The values in the table below are the minimum direct gaps of 10 crystals that contain tin, calculated with PBEsol using GPAW. I should add that the structures used here had already been relaxed with PBE+D3(BJ). The column with the mean atomic mass needs no calculation, as it is fixed by the formula.

| crystal | minimum direct gap (eV) | mean atomic mass (u) |
|---|---|---|
| SnSe2 (CdI2 type) | 0.72 | 92.22 |
| Sn5Se9S (P3m1) | 0.70 | 89.09 |
| Sn3Se5S (P3m1) | 0.73 | 87.01 |
| SnSeS (P3m1) | 1.12 | 76.58 |
| ZrSnSe2S2 (P3m1) | 1.09 | 72.00 |
| Sn3SeS5 (P3m1) | 1.12 | 66.16 |
| ZnSn3O4 (P4mm) | 1.55 | 60.69 |
| BaSnF4 (P4/nmm) | 3.46 | 55.34 |
| SnCl4 (P2/c) | 2.25 | 52.10 |
| MgZnSn2O4 (I4mm) | 1.46 | 48.89 |

- Of all the crystals in the table, BaSnF4 has the largest minimum direct gap, at 3.46 eV, while Sn5Se9S has the smallest, at 0.70 eV.
- The minimum direct gap and the mean atomic mass broadly run against each other here, so that a larger minimum direct gap usually comes with a lower mean atomic mass.
- Not every pair fits, though. BaSnF4 has a minimum direct gap of 3.46 eV and MgZnSn2O4 one of 1.46 eV, so BaSnF4 is the one with the larger minimum direct gap, and still its mean atomic mass of 55.34 u is higher than the 48.89 u of MgZnSn2O4.
- Averaged over the 6 crystals that contain selenium, the minimum direct gap is 0.91 eV, compared with 2.18 eV for the rest.